This table summarizes lattice parameter a, band gap and formation energy of 15 crystals of space group Cmmm that contain fluorine, as computed at the PBEsol level with the unnamed code.

<table>
<tr><th>crystal</th><th>a (Å)</th><th>band gap (eV)</th><th>formation energy (eV/atom)</th></tr>
<tr><td>YSc2F9</td><td>5.828</td><td>6.34</td><td>−3.9992</td></tr>
<tr><td>LaSc2F9</td><td>5.957</td><td>6.10</td><td>−3.9359</td></tr>
<tr><td>Sc2InF9</td><td>5.741</td><td>5.68</td><td>−3.4762</td></tr>
<tr><td>Sc2BiF9</td><td>5.901</td><td>4.54</td><td>−3.3952</td></tr>
<tr><td>RbKAl2F8</td><td>7.199</td><td>7.04</td><td>−3.3652</td></tr>
<tr><td>KBiF4</td><td>7.952</td><td>3.18</td><td>−2.5035</td></tr>
<tr><td>InBiF4</td><td>8.215</td><td>1.30</td><td>−2.0385</td></tr>
<tr><td>MnCoF4</td><td>6.711</td><td>0.00</td><td>−1.9078</td></tr>
<tr><td>AgBiF4</td><td>7.461</td><td>1.51</td><td>−1.8073</td></tr>
<tr><td>CuBiF4</td><td>6.664</td><td>0.00</td><td>−1.7546</td></tr>
<tr><td>NbNF</td><td>6.714</td><td>0.00</td><td>−1.5079</td></tr>
<tr><td>AuBiF4</td><td>7.341</td><td>0.37</td><td>−1.4973</td></tr>
<tr><td>TaNF</td><td>6.748</td><td>0.00</td><td>−1.4740</td></tr>
<tr><td>VNF</td><td>6.267</td><td>0.00</td><td>−1.4291</td></tr>
<tr><td>VPF</td><td>6.913</td><td>0.00</td><td>−1.1719</td></tr>
</table>

Where the band gap is larger, the formation energy is usually lower. This does not hold for AuBiF4 and MnCoF4: AuBiF4 has the larger band gap (0.37 eV against 0.00 eV), but its formation energy is higher (−1.4973 eV/atom against −1.9078 eV/atom). RbKAl2F8 and LaSc2F9 also deviate from this trend. Although RbKAl2F8 has the larger band gap (7.04 eV against 6.10 eV for LaSc2F9), its formation energy is higher, at −3.3652 eV/atom compared with −3.9359 eV/atom. Band gap is not monotonic along CuBiF4 0.00 eV, AgBiF4 1.51 eV, AuBiF4 0.37 eV, where a single element moves down its group.